The formation energy, density and volume per atom shown here for 15 crystals that contain germanium are calculated values. The unnamed code was used, with PBEsol as the method. No calculation is needed for the mean atomic mass, which is given by the formula.

| crystal | structure | formation energy (eV/atom) | density (g/cm³) | mean atomic mass (u) | volume per atom (Å³) |
|---|---|---|---|---|---|
| GeBi2Te2Se2 | Imm2 | -0.14 | 7.1 | 129.1 | 30.337 |
| Sc2GeTe3Se | Imm2 | -0.89 | 5.5 | 89.2 | 26.805 |
| LaInGe | P6_3/mmc | -0.59 | 7.1 | 108.8 | 25.275 |
| Si8GeSn3 | P1 | 0.08 | 3.9 | 54.5 | 23.355 |
| Si3Ge4Sn | I-42m | 0.04 | 4.5 | 61.7 | 22.828 |
| Si5Ge2Sn | R3m | 0.08 | 3.8 | 50.5 | 22.280 |
| GeSnO4 | C2/m | -1.44 | 3.5 | 42.6 | 20.436 |
| Ta2Si6Ge7C | P3m1 | 0.48 | 5.4 | 65.7 | 20.164 |
| ZrTiGe | R3m | -0.27 | 6.0 | 70.6 | 19.625 |
| GeO2 | P4_32_12 | -1.65 | 3.9 | 34.9 | 14.876 |
| Li13Ge5 | P-3m1 | -0.38 | 2.9 | 25.2 | 14.592 |
| V2CoRhGe2 | Pmn2_1 | -0.39 | 8.5 | 68.2 | 13.258 |
| ZrSiGe2O6 | Pmm2 | -2.11 | 4.9 | 36.1 | 12.141 |
| HfSiGeSnO8 | Imm2 | -2.33 | 7.0 | 43.8 | 10.461 |
| SiGeO4 | C2/m | -2.16 | 4.8 | 27.5 | 9.555 |

The largest volume per atom in the table is found for GeBi2Te2Se2 (30.337 Å³), the smallest for SiGeO4 (9.555 Å³). A tendency can be seen for the volume per atom to be larger in crystals whose mean atomic mass is higher.

An exception is found for V2CoRhGe2 and GeSnO4: the mean atomic mass of V2CoRhGe2 is higher (68.2 u against 42.6 u), yet its volume per atom is smaller (13.258 Å³ against 20.436 Å³). Among the listed crystals, 5 contain oxygen. Their mean volume per atom is 13.494 Å³, against 21.852 Å³ for the others.